### Results for crystals of space group Pmmn: volume per atom and density

This table collects calculated volume per atom and density for 17 crystals of space group Pmmn. The calculations used PBEsol and were carried out in VASP. Mean atomic masses are taken from the chemical formulas, not from the calculations.

| crystal | volume per atom (Å³) | density (g/cm³) | mean atomic mass (u) |
|---|---|---|---|
| LiMnO2 | 9.0 | 4.344 | 23.47 |
| TiAl2 | 16.3 | 3.466 | 33.94 |
| LiCuAsCl | 18.8 | 4.003 | 45.21 |
| ZrSnO4 | 11.3 | 6.702 | 45.66 |
| ZnCdO2 | 11.4 | 7.633 | 52.45 |
| LiAgAsCl | 19.7 | 4.750 | 56.30 |
| CsRbO2 | 23.5 | 4.423 | 62.59 |
| NbVNi4 | 11.8 | 8.875 | 63.10 |
| Zr3HfSi4 | 17.5 | 6.681 | 70.56 |
| HfVNi4 | 12.4 | 10.338 | 77.37 |
| LiAuAsCl | 19.6 | 6.643 | 78.57 |
| Cu3Pb | 15.3 | 10.792 | 99.46 |
| HfTa3Si4 | 15.8 | 10.949 | 104.21 |
| AgRu | 14.9 | 11.648 | 104.47 |
| AgSn | 21.3 | 8.851 | 113.29 |
| In3Sn | 25.9 | 7.437 | 115.79 |
| TiTaWMo | 16.0 | 13.203 | 127.15 |

At 13.203 g/cm³, the density of TiTaWMo is the highest in the set. The density of TiAl2, 3.466 g/cm³, is the lowest. The mean atomic mass mostly increases along with the density, with some exceptions.

The tendency does not hold for ZnCdO2 and LiAuAsCl. Although ZnCdO2 has a higher density (7.633 g/cm³ against 6.643 g/cm³), its mean atomic mass is lower (52.45 u against 78.57 u). LiAuAsCl is less dense than ZnCdO2 although its atoms are heavier. The reason is the volume per atom, which is 19.6 Å³ for LiAuAsCl against 11.4 Å³ for ZnCdO2. For LiCuAsCl 4.003 g/cm³, LiAgAsCl 4.750 g/cm³, LiAuAsCl 6.643 g/cm³, where only one element changes down a group, each step gives a larger value of density. Not every crystal here is known to be makeable. Some exist only on paper, and calculations of this kind do not settle the question.